I ran r2SCAN+D3(BJ) calculations in GPAW for 17 crystals of four elements, and the table collects their formation energies. Mean atomic masses are not from the calculations but from the formulas.

```
crystal             mean atomic mass (u)  formation energy (eV/atom)
AlBPN (P-6m2)                      20.69                       -0.56
AlB4Sb2N3 (Cm)                     35.58                        0.03
VWMo2S8 (Pmm2)                     56.93                       -1.05
NbWMo2S8 (Pmm2)                    60.43                       -1.10
TiSn2Se3S3 (R3)                    68.71                       -0.76
GaIn2Se2S2 (P3m1)                  74.49                       -0.65
PtSn3Se2S6 (Cm)                    75.13                       -0.54
Ga2In2Se3S (Cm)                    79.76                       -0.69
ZrTi2Te2Se4 (C2/m)                 84.23                       -1.22
Mo2TeSe2S (P3m1)                   84.92                       -0.69
W2SnSe2S4 (Cm)                     85.84                       -0.54
ZrSn3Se7S (Cm)                     86.02                       -0.71
Sn5TeSe8S (P3m1)                   92.33                       -0.41
PtSnSe3S (Pm)                      97.13                       -0.48
W2Mo2TeSe7 (Pm)                   103.33                       -0.63
Hf2TeSeS2 (Cm)                    104.61                       -1.57
W3MoTe6Se2 (Pm)                   130.92                       -0.26
```

Knowing the mean atomic mass of a crystal here tells you little about its formation energy. With almost equal mean atomic masses, 103.33 u for W2Mo2TeSe7 and 104.61 u for Hf2TeSeS2, the two still differ clearly in formation energy: -0.63 eV/atom against -1.57 eV/atom. Of all entries, AlB4Sb2N3 has the highest formation energy, at 0.03 eV/atom, and Hf2TeSeS2 has the lowest, at -1.57 eV/atom.